## Computed density and Fermi velocity of crystals of space group I4/mmm

This table covers 10 crystals of space group I4/mmm. The density and Fermi velocity shown for each were calculated with PBE, with VASP as the code.

```
crystal  density (g/cm³)  mean Fermi velocity (×10⁵ m/s)
Ag                 9.973                          13.932
Zn3Ge              6.805                          12.435
HgBi3             11.294                           9.553
YSi2               3.695                           7.535
TiGa3              6.697                           5.389
ScAg2              7.582                           5.032
Hf2Zn             11.806                           3.897
AlRh2              9.298                           2.934
TaAl2Cu            7.945                           2.750
Mn3Sn              8.200                           2.623
```

For the density, the range runs from 3.695 g/cm³ for YSi2 up to 11.806 g/cm³ for Hf2Zn. For this set of crystals, knowing the Fermi velocity tells us little about the density.

The densities may be slightly low, since PBE usually gives volumes slightly larger than measured.